# Minimum direct gaps computed for crystals that contain oxygen

This file covers 14 crystals that contain oxygen. Their minimum direct gaps are results of calculations with HSE06 in VASP 6.6.1, not measured values. The geometries used here were obtained from an earlier relaxation with r2SCAN. Unlike the other columns, the mean atomic mass is obtained from the formula alone.

```
crystal   structure  mean atomic mass (u)  minimum direct gap (eV)
CaSb2O6       P-31m                 42.18                    5.047
Si3SnO8          P3                 27.58                    5.437
HfTiO4       Pmc2_1                 48.39                    4.690
Sb2O5        P2_1/c                 46.22                    1.903
ScTaO4         P2_1                 48.32                    4.703
ZrTiO4         P2_1                 33.85                    4.168
WMoO6        P4/mmm                 46.97                    1.268
HfTi7O16         P1                 32.06                    3.936
La2O3          Ia-3                 65.16                    5.127
ScPO4          Cmmm                 23.32                    3.040
W2MoO9       P4/mmm                 50.64                    1.509
ZrO2           Pbca                 41.07                    5.466
BaSrP2O6         Cm                 38.29                    1.673
TiSi3O8        Pmmm                 21.68                    2.709
```

Of the crystals listed, ZrO2 has the largest minimum direct gap (5.466 eV) and WMoO6 the smallest (1.268 eV). The mean atomic mass does not follow the minimum direct gap in any evident way within this set.